# Crystals of space group Pmmn: density and mean nearest-neighbour distance

For 10 crystals of space group Pmmn we calculated the density and mean nearest-neighbour distance with r2SCAN, using VASP 6.6.1, and the results are collected in the following table. The column with the mean atomic mass needs no calculation, since the formula fixes it.

\begin{tabular}{lrrr}
\hline
crystal & density (g/cm³) & mean nearest-neighbour distance (Å) & mean atomic mass (u) \\
\hline
Au3Bi & 15.80 & 2.888 & 199.97 \\
Cs3AuGe4 & 5.01 & 2.968 & 110.78 \\
Rb3AuGe4 & 4.65 & 2.898 & 92.99 \\
K3AuGe4 & 4.14 & 2.840 & 75.60 \\
Zn2SeS & 5.74 & 2.542 & 60.45 \\
AlCu3 & 7.49 & 2.549 & 54.41 \\
AlCu & 5.70 & 2.505 & 45.26 \\
YScN2 & 5.14 & 2.305 & 40.47 \\
MgCu2O3 & 5.56 & 1.936 & 33.23 \\
Ti2CN & 5.14 & 2.127 & 30.44 \\
\hline
\end{tabular}

The mean atomic mass and the mean nearest-neighbour distance mostly rise together here. Not every pair fits. Au3Bi has a mean atomic mass of 199.97 u and Cs3AuGe4 one of 110.78 u, so the mean atomic mass of Au3Bi is higher, but the mean nearest-neighbour distance of Au3Bi is smaller: 2.888 Å, compared with 2.968 Å for Cs3AuGe4. The series K3AuGe4 2.840 Å, Rb3AuGe4 2.898 Å, Cs3AuGe4 2.968 Å swaps one element for the next one down its group, and each step raises the mean nearest-neighbour distance.